Here we give calculated mean nearest-neighbour distance and band gap for 8 crystals that contain oxygen. All values come from PBE runs in the unnamed plane-wave code.

| crystal | structure | mean nearest-neighbour distance (Å) | band gap (eV) |
|---|---|---|---|
| Sn3Se2O4 | C2 | 2.096 | 0.730 |
| AsPO5 | Cc | 1.588 | 2.850 |
| Y2TaNO8 | Cm | 1.830 | 0.421 |
| NaNbH3O | P-1 | 1.962 | 0.000 |
| Ba2TiTaO6 | P4/mmm | 2.184 | 0.000 |
| Ba2SnPbO6 | P4/mmm | 2.280 | 0.000 |
| Ba2YCu3O8 | P4/mmm | 2.127 | 0.000 |
| SiGeSnO6 | P1 | 1.715 | 2.888 |

Crystals with a larger band gap tend to have a smaller mean nearest-neighbour distance. Compare Sn3Se2O4 and Y2TaNO8: Sn3Se2O4 has the larger band gap, 0.730 eV against 0.421 eV, yet its mean nearest-neighbour distance of 2.096 Å is larger than the 1.830 Å found for Y2TaNO8. Mean band gap: 0.000 eV for the 3 crystals that contain barium, 1.378 eV for the others. As with all such calculations, it remains open whether all of these crystals can be made. Several exist only on paper.